# Calculated formation energy, extinction coefficient at 589 nm and volume per atom of crystals that contain gold

The following 11 crystals that contain gold are shown with formation energy, extinction coefficient at 589 nm and volume per atom. The calculations used r2SCAN and were run in VASP 6.6.1.

```
crystal             formation energy (eV/atom)  extinction coefficient at 589 nm  volume per atom (Å³)
Ga8AgAu (C222)                          0.0220                             5.862                18.468
AgAuSn8 (C222)                          0.0877                             5.750                25.633
In8AgAu (C222)                         -0.0864                             5.647                25.076
Ag3Au3Sn2 (Pmn2_1)                      0.0081                             4.740                19.133
Ag3Au3Sn2 (Pmm2)                       -0.0025                             4.724                19.142
Au3Sn (Imm2)                            0.0134                             4.722                19.533
Au5Sn (R32)                            -0.0145                             4.128                18.423
Cu4AuSn (C2)                            0.0141                             3.973                14.250
AlGaAu2Se4 (I-4)                       -0.4731                             0.967                24.349
GaInAu2S4 (I-42m)                      -0.4076                             0.573                22.593
CaAu2SiS4 (I222)                       -0.8984                             0.003                23.429
```

The extinction coefficient at 589 nm ranges from 0.003 for CaAu2SiS4 to 5.862 for Ga8AgAu. Crystals with a higher formation energy mostly have a higher extinction coefficient at 589 nm too. Cu4AuSn and In8AgAu go against this. The formation energy of Cu4AuSn is higher, 0.0141 eV/atom against -0.0864 eV/atom. Yet its extinction coefficient at 589 nm is lower, 3.973 against 5.647. The mean extinction coefficient at 589 nm is 5.345 for the 5 crystals that contain silver and 2.394 for the rest. Some of these crystals exist only on paper. Calculations of this kind do not show which ones can be made.